### Calculated band gap and shear modulus for crystals that contain arsenic

Calculated band gap and shear modulus for 10 crystals that contain arsenic (PBE, the unnamed code). Mean atomic masses were taken from the formulae and are not outputs of the runs.

<table>
<tr><th>crystal</th><th>mean atomic mass (u)</th><th>band gap (eV)</th><th>shear modulus (GPa)</th></tr>
<tr><td>Ca2Be4AsP3 (Cm)</td><td>28.40</td><td>0.7</td><td>56.17</td></tr>
<tr><td>Al3As2P (Cmc2_1)</td><td>43.63</td><td>1.8</td><td>40.80</td></tr>
<tr><td>Ga3AlAs4 (P-4m2)</td><td>66.98</td><td>0.5</td><td>40.64</td></tr>
<tr><td>GaInAsN (I2_12_12_1)</td><td>68.37</td><td>0.0</td><td>39.50</td></tr>
<tr><td>Ga3SbAs2 (I-4m2)</td><td>80.13</td><td>0.0</td><td>35.02</td></tr>
<tr><td>GaInAsP (R3m)</td><td>72.61</td><td>0.2</td><td>34.76</td></tr>
<tr><td>GaIn4As5 (I-4m2)</td><td>90.36</td><td>0.0</td><td>26.99</td></tr>
<tr><td>BaMnBiAs (I4/mmm)</td><td>119.04</td><td>0.0</td><td>26.78</td></tr>
<tr><td>Ca4NbAsS8 (C2/m)</td><td>41.76</td><td>0.0</td><td>24.12</td></tr>
<tr><td>In4SbAsP2 (R3m)</td><td>89.74</td><td>0.0</td><td>24.04</td></tr>
</table>

- Most crystals with a higher shear modulus have a larger band gap too, but the trend is not strict.
- Compare GaInAsN with GaInAsP: GaInAsN has the higher shear modulus (39.50 GPa against 34.76 GPa) but the smaller band gap (0.0 eV against 0.2 eV).
- Matching shear modulus does not mean matching band gap here. Al3As2P (40.80 GPa) has a band gap of 1.8 eV, Ga3AlAs4 (40.64 GPa) one of 0.5 eV.